Calculated work function and surface energy of films that contain copper

The table lists work function and surface energy for 18 films that contain copper, calculated with PBEsol in VASP 6.6.1.

```
crystal,crystal structure,film,work function (eV),surface energy (J/m²)
AlCu(100),C2/m,18.7 Å,4.001,1.556
Hf2Cu(001),I4/mmm,11.0 Å,4.079,2.770
SrCu2O3(100),Cmmm,5.9 Å,4.090,0.963
SrCu2Sb2(100),P4/nmm,6.8 Å,4.119,0.700
InCuAg2(11-20),P3m1,6.0 Å,4.342,0.781
CuAgSn(001),I4/mmm,6.6 Å,4.491,0.833
Al3Cu(110),P4/mmm,9.8 Å,4.507,1.301
AlGaCu(110),half-Heusler,12.2 Å,4.553,1.259
Al5Cu4Ag(010),Cm,4.1 Å,4.584,1.325
Cu2Pt(100),I4/mmm,6.9 Å,4.681,2.093
Al3NiCu(11-20),P-3m1,6.1 Å,4.748,1.562
Zn2NiCu(110),Pmmm,6.3 Å,4.854,1.451
AlNiCuRh(110),Pmm2,8.6 Å,4.961,1.616
Cu5Ir(100),C2/m,18.8 Å,5.075,1.739
NiCuRu(010),Imm2,9.0 Å,5.106,2.429
TlCu2Se2(101),I4/mmm,3.7 Å,5.199,0.373
CuPt(10-10),R-3m,3.9 Å,5.372,2.079
CdCuSe2(11-20),R3m,6.0 Å,5.517,0.427
```

CdCuSe2(11-20) has the largest work function in the table (5.517 eV), and AlCu(100) has the smallest work function (4.001 eV). No consistent trend links work function and surface energy in these data. Hf2Cu(001) and SrCu2O3(100) have nearly the same work function (4.079 eV and 4.090 eV) but clearly different surface energies (2.770 J/m² and 0.963 J/m²).